For 17 crystals of space group P3m1 we calculated the longitudinal speed of sound, elastic constant C44 and Young's modulus with PET-OMAD-S in UPET, and the results are in the table below.

```
crystal,longitudinal speed of sound (km/s),C44 (GPa),Young's modulus (GPa)
ZrW2MoN4,7.053,273,524.30
HfTaVN3,5.827,186,302.72
Zr2HfC2N,7.003,179,386.96
HfTaV2N4,6.709,132,397.00
ScAl2GaN4,8.294,60,199.51
InCuAg2,3.727,39,72.82
Ge2SnSe2S,3.786,38,64.44
Zn3BeSeS3,5.427,31,94.54
GaInAs2,4.231,25,75.39
Ga3InB2Sb6,4.014,24,72.11
InAgSn,2.972,22,32.24
Zn3CdSeS3,4.650,22,70.56
Zn4Te3Se,3.825,20,62.19
Zn2HgTe2Se,3.377,17,51.04
Zn3Cd3TeS5,4.227,15,52.60
ZnCd3TeSe3,3.554,13,42.97
GeSn2Pb4C,2.535,9,22.22
```

The longitudinal speed of sound ranges from 2.535 km/s for GeSn2Pb4C up to 8.294 km/s for ScAl2GaN4. There is a rough trend that the longitudinal speed of sound is higher where the Young's modulus is higher. The trend breaks for InCuAg2 and Zn3Cd3TeS5. InCuAg2 has a Young's modulus of 72.82 GPa and Zn3Cd3TeS5 one of 52.60 GPa, yet the longitudinal speed of sound is 3.727 km/s for InCuAg2 and 4.227 km/s for Zn3Cd3TeS5, so lower for InCuAg2. HfTaV2N4 and ScAl2GaN4 also go against the trend: the Young's modulus of HfTaV2N4 is higher (397.00 GPa against 199.51 GPa), yet its longitudinal speed of sound is lower (6.709 km/s against 8.294 km/s). Averaged over the 5 crystals that contain nitrogen, the longitudinal speed of sound is 6.977 km/s. For the rest it is 3.860 km/s.